### Calculated density and density of states near the Fermi level for crystals of space group C2/m

The following table holds calculated values of the density and density of states near the Fermi level for 15 crystals of space group C2/m. The calculations were done with PBE in GPAW 26.7.0.

| crystal | density (g/cm³) | DOS within 0.2 eV of the Fermi level (states/eV per atom) |
|---|---|---|
| CaYAgGe | 5.1 | 0.63 |
| K2AgF4 | 3.5 | 0.60 |
| CoGe | 8.1 | 0.58 |
| Nb2W2Mo | 12.9 | 0.51 |
| In3Sn2 | 7.0 | 0.48 |
| Ti4NbN5 | 6.0 | 0.43 |
| TaMoAs3 | 9.1 | 0.43 |
| LaYRu4P4 | 7.6 | 0.42 |
| NbTe2 | 7.1 | 0.42 |
| CrGa8W | 8.3 | 0.36 |
| Hf2TaNbC4 | 11.9 | 0.30 |
| Mg4ZnPd | 4.0 | 0.28 |
| TiAl6Mo | 4.1 | 0.26 |
| TaReSi4 | 9.5 | 0.20 |
| ZrHfH4 | 8.5 | 0.20 |

No clear tendency is found when the density is compared with the density of states near the Fermi level in this set. The density is highest for Nb2W2Mo (12.9 g/cm³) and lowest for K2AgF4 (3.5 g/cm³). The mean density is 10.2 g/cm³ among the 3 crystals that contain tantalum and 6.8 g/cm³ among the others.